Table of density and mean nearest-neighbour distance for crystals that contain aluminium

The table lists the density and mean nearest-neighbour distance of 13 crystals that contain aluminium, calculated with LDA in SIESTA 5.4.2.

```
crystal	structure	density (g/cm³)	mean nearest-neighbour distance (Å)
AlIn3SbAs3	Amm2	5.333	2.56
Al2Ni	antifluorite	4.288	2.42
GaAlP2	P3m1	3.280	2.35
Al5GaN6	P3m1	3.847	1.89
AlB2	P6/mmm	3.223	1.94
ScHfV2Al4Sb4	C222	6.984	2.74
AlIn3AsP3	R3m	4.571	2.49
ScAlN2	C2/m	4.312	2.08
Zr3Al3PdRh2	P-62m	7.385	2.63
Al2GaInS6	P-3m1	3.674	2.39
Al2BAs3	Imm2	4.154	2.21
Ti3Al4Ni2	C222	4.784	2.51
AlIn3O6	R3	6.841	1.98
```

With 2.74 Å, the mean nearest-neighbour distance of ScHfV2Al4Sb4 is the largest in the table. The mean nearest-neighbour distance of Al5GaN6, 1.89 Å, is the smallest. As a tendency, a larger mean nearest-neighbour distance goes with a higher density. A few crystals may depart from it.

Not every pair follows the tendency. Al2Ni has the larger mean nearest-neighbour distance (2.42 Å, compared with 1.98 Å for AlIn3O6), yet its density is lower (4.288 g/cm³, compared with 6.841 g/cm³). Another case is Al2GaInS6 against ScAlN2. With 2.39 Å, Al2GaInS6 has a larger mean nearest-neighbour distance than ScAlN2, which has 2.08 Å. Even so, the density of Al2GaInS6, 3.674 g/cm³, is lower than that of ScAlN2, 4.312 g/cm³.